The table we put together listed the outward shift of the neighbours, maximum shift of a host atom and defect formation energy of 15 nitrogen vacancies, all calculated with PET-OMat-S in UPET.

| crystal | crystal structure | defect | mean outward shift of neighbours (Å) | max. shift of a host atom (Å) | defect formation energy (eV) |
|---|---|---|---|---|---|
| Al5GaIn2N8 | P3m1 | N vacancy (site 7 of 8), cell of 47 atoms | 0.018 | 0.1 | 4.564 |
| Sc3InN4 | Pmmm | N vacancy (site 1 of 3), cell of 31 atoms | 0.069 | 0.1 | 3.974 |
| Mg2SiSnN4 | Pc | N vacancy (site 1 of 4), cell of 31 atoms | 0.083 | 0.1 | 3.928 |
| Hf4TiN5 | C2/m | N vacancy (next to 6 Hf), cell of 29 atoms | 0.016 | 0.0 | 3.563 |
| HfTi2N3 | I4/mmm | N vacancy (next to 4 Hf and 2 Ti), cell of 29 atoms | 0.029 | 0.0 | 3.462 |
| ZrHfN2 | P-3m1 | N vacancy (next to 3 Hf and 3 Zr), cell of 31 atoms | 0.032 | 0.0 | 3.461 |
| ZrWN2 | P-6m2 | N vacancy (next to 3 W and 2 Zr), cell of 31 atoms | 0.040 | 0.1 | 2.403 |
| Ga2PN | P3m1 | N vacancy (site 1 of 2), cell of 31 atoms | 0.045 | 0.2 | 2.167 |
| Ga4InN5 | I-4 | N vacancy (next to 3 Ga and 1 In), cell of 29 atoms | -0.025 | 0.3 | 2.150 |
| ScInN2 | Pmmn | N vacancy (next to 4 In and 2 Sc), cell of 31 atoms | -0.015 | 0.1 | 1.949 |
| TiTa2N3 | I4/mmm | N vacancy (next to 5 Ta and 1 Ti), cell of 29 atoms | -0.134 | 0.3 | 1.189 |
| WMoN2 | P3m1 | N vacancy (site 1 of 4), cell of 31 atoms | -0.037 | 0.0 | 1.179 |
| Si3GeSn2N8 | Pm | N vacancy (site 6 of 8), cell of 27 atoms | -0.103 | 0.2 | 0.946 |
| Ga3InN4 | P3m1 | N vacancy (site 1 of 4), cell of 31 atoms | -0.053 | 0.2 | 0.751 |
| CrN | I4/mmm | N vacancy, cell of 31 atoms | -0.023 | 0.0 | 0.020 |

For defect formation energy, the range ran from 0.020 eV for the N vacancy in CrN up to 4.564 eV for the N vacancy in Al5GaIn2N8. We saw outward shift of the neighbours follow defect formation energy in the main, so that a higher defect formation energy usually went with a larger outward shift of the neighbours. Take the N vacancy in Al5GaIn2N8 and the N vacancy in Ga2PN. The N vacancy in Al5GaIn2N8 had a higher defect formation energy (4.564 eV vs. 2.167 eV) but a smaller outward shift of the neighbours (0.018 Å vs. 0.045 Å), which went against the trend. The defect formation energy alone did not settle the outward shift of the neighbours. The N vacancy in TiTa2N3 at 1.189 eV and the N vacancy in WMoN2 at 1.179 eV were close in defect formation energy, yet their outward shifts of the neighbours were -0.134 Å and -0.037 Å. The 3 crystals that contain hafnium had a mean defect formation energy of 3.495 eV, compared with 2.102 eV for the others. We treated the defects as neutral. Their energies assumed that atoms were exchanged with the pure elements.